Here we collect band gap, minimum optical phonon frequency and maximum zone-centre phonon frequency without LO shift of 13 crystals of space group R3m that contain nitrogen, each value calculated with r2SCAN using the unnamed plane-wave code.

| crystal | band gap (eV) | min. optical phonon at Γ (cm⁻¹) | max. phonon at Γ, no LO shift (cm⁻¹) |
|---|---|---|---|
| AlInSbN | 0.000 | 69.48 | 681.6 |
| Ga5AsP3N | 0.000 | 53.99 | 593.0 |
| AlGaIn2N4 | 0.864 | 66.72 | 785.0 |
| B4P3N | 1.106 | 179.09 | 981.1 |
| InBSbN | 0.000 | 84.48 | 883.0 |
| YSc2InN4 | 1.127 | 101.46 | 624.4 |
| AgCSN | 2.582 | 51.41 | 2204.1 |
| AlGa4N5 | 2.505 | 91.64 | 795.1 |
| TaMoN | 0.000 | 92.59 | 622.2 |
| In5AsP3N | 0.000 | 34.68 | 506.6 |
| AuCSN | 1.374 | -88.70 | 2190.6 |
| WMoN | 0.000 | 113.32 | 631.3 |
| MgGeN2 | 0.650 | 161.90 | 841.2 |

We see a general tendency for a higher maximum zone-centre phonon frequency without LO shift to go with a larger band gap. InBSbN and YSc2InN4 do not fit the tendency. With the higher maximum zone-centre phonon frequency without LO shift (883.0 cm⁻¹ against 624.4 cm⁻¹), InBSbN still has the smaller band gap (0.000 eV against 1.127 eV). One more counterexample comes from B4P3N and AlGa4N5. For maximum zone-centre phonon frequency without LO shift, we get 981.1 cm⁻¹ for B4P3N and 795.1 cm⁻¹ for AlGa4N5. For band gap, we get 1.106 eV for B4P3N and 2.505 eV for AlGa4N5. So B4P3N has the higher maximum zone-centre phonon frequency without LO shift but the smaller band gap. We write imaginary phonon frequencies as negative values in the table. A structure with one of them is not stable in this form. Whether each of these crystals can actually be made does not follow from the calculations, and some are known only on paper.